I ran PBEsol calculations in VASP 6.6.1 for 9 crystals of space group Pm-3m that contain phosphorus, and the table gives the density of states near the Fermi level, formation energy and lattice parameter a that came out of them. The mean atomic mass is given by the formula and does not depend on the calculations.

```
crystal  DOS within 0.2 eV of the Fermi level (states/eV per atom)  formation energy (eV/atom)  mean atomic mass (u)  a (Å)
Fe4P                                                         1.136                       0.465                    51  4.083
Cr3GaP                                                       0.875                       0.458                    51  4.225
Mg3GaP                                                       0.533                      −0.015                    35  4.844
CdNi3P                                                       0.448                      −0.096                    64  4.134
Ca3GeP                                                       0.907                      −0.579                    45  5.324
Lu3InP                                                       0.363                      −0.666                   134  5.034
Y3TlP4                                                       0.247                      −1.093                    74  5.631
Y3InP4                                                       0.223                      −1.189                    63  5.599
Y3AlP4                                                       0.194                      −1.204                    52  5.519
```

- I find the largest lattice parameter a for Y3TlP4, 5.631 Å, and the smallest for Fe4P, 4.083 Å.
- A larger lattice parameter a usually goes with a lower formation energy here.
- The tendency does not hold for Y3TlP4 and Y3AlP4. The lattice parameter a of Y3TlP4 is 5.631 Å and that of Y3AlP4 is 5.519 Å, but the formation energy of Y3TlP4, −1.093 eV/atom, is higher than the −1.204 eV/atom of Y3AlP4.